**Results for point defects in crystals that contain aluminium: distance to the site's neighbours and substitution energy**

We ran PET-MAD-S 1.6 calculations in UPET for 11 point defects in crystals that contain aluminium. The table gives the resulting distance to the site's neighbours and substitution energy for each of them.

| crystal | crystal structure | defect | mean distance to neighbours (Å) | substitution energy (eV) |
|---|---|---|---|---|
| HfNb3Al2C2 | P3m1 | Ta-doped, cell of 32 atoms | 2.16 | -0.05 |
| Sc4AlN5 | I4/m | Sn-doped, cell of 30 atoms | 2.21 | 4.94 |
| AlInP2 | I-42d | Ge-doped, cell of 32 atoms | 2.40 | 1.05 |
| Ga3AlAs4 | Pmm2 | Zn-doped, cell of 32 atoms | 2.43 | 0.48 |
| Al2AsP | P-4m2 | S-doped, cell of 32 atoms | 2.44 | -0.79 |
| GaAlP2 | Cm | In-doped, cell of 32 atoms | 2.51 | 0.45 |
| YAl2Ge2 | P-3m1 | As-doped, cell of 30 atoms | 2.58 | -0.21 |
| AlIn2As3 | I-4m2 | Hg-doped, cell of 30 atoms | 2.64 | 1.61 |
| Al3Co | Cu3Au type | Pb-doped, cell of 32 atoms | 2.80 | 2.94 |
| TiTaAl4 | Amm2 | Sc-doped, cell of 36 atoms | 2.87 | -0.44 |
| TaAlRu2 | P4/mmm | Ag-doped, cell of 32 atoms | 2.90 | 2.40 |

Sn-doped Sc4AlN5 has the highest substitution energy of all entries (4.94 eV), while S-doped Al2AsP has the lowest (-0.79 eV). If you sort the crystals by substitution energy, the distance to the site's neighbours does not rise or fall in any clear pattern.

All defects here are neutral. Their energies refer to atoms exchanged with the pure elements.